For each of 11 crystals of space group Amm2, the formation energy and mean nearest-neighbour distance were calculated with PBEsol in VASP and entered in the table below.

```
crystal	formation energy (eV/atom)	mean nearest-neighbour distance (Å)
Zn3Ga2Ag3	-0.0269	2.74
Zn3Pt10Sn3	-0.4232	2.68
ZrPtSi4	-0.3659	2.62
Zr2HfTiSi8	-0.7034	2.54
Al7Co4CuRh2	-0.6810	2.47
Fe2CoNi8Pt	-0.0586	2.44
V2AsP	-0.7110	2.39
HfTi3CN3	-1.7153	2.13
InFeH2S4	-0.2894	1.94
GaB3As2N2	0.1848	1.81
AlB3P2N2	-0.2336	1.77
```

GaB3As2N2 shows the highest formation energy in the table (0.1848 eV/atom), HfTi3CN3 the lowest (-1.7153 eV/atom). No clear relation between the mean nearest-neighbour distance and the formation energy appears in this table.

Calculations such as these leave open whether all of the crystals can be produced. Some exist only on paper.